Ruthenium vacancies: outward shift of the neighbours and density of states near the Fermi level

Below are the outward shift of the neighbours and density of states near the Fermi level of 7 ruthenium vacancies, each calculated with PBEsol using Quantum ESPRESSO 7.5.

\begin{tabular}{lrrrr}
\hline
crystal & crystal structure & defect & mean outward shift of neighbours (Å) & DOS within 0.4 eV of the Fermi level (states/eV per atom) \\
\hline
NiRu & R-3m & Ru vacancy, cell of 31 atoms & -0.041 & 1.46 \\
V2RuMo & Heusler & Ru vacancy, cell of 31 atoms & -0.037 & 0.65 \\
HgRu2Si & P4/mmm & Ru vacancy, cell of 31 atoms & -0.026 & 0.84 \\
AlRu & P4/mmm & Ru vacancy, −2.4\% biaxial strain in the (001) plane, cell of 31 atoms & -0.010 & 0.70 \\
Al4RhRu3 & Im-3m & Ru vacancy, cell of 31 atoms & 0.002 & 0.62 \\
RuO2 & P4\_2/mnm & Ru vacancy, cell of 23 atoms & 0.187 & 0.54 \\
Ru3WO8 & Pmmm & Ru vacancy (site 1 of 3), cell of 23 atoms & 0.224 & 0.54 \\
\hline
\end{tabular}

As a rule, the outward shift of the neighbours is smaller where the density of states near the Fermi level is higher, with some exceptions. Compare the Ru vacancy in HgRu2Si with the Ru vacancy in V2RuMo: the Ru vacancy in HgRu2Si has the higher density of states near the Fermi level (0.84 states/eV per atom versus 0.65 states/eV per atom), but an outward shift of the neighbours (-0.026 Å) that is larger than that of the Ru vacancy in V2RuMo (-0.037 Å).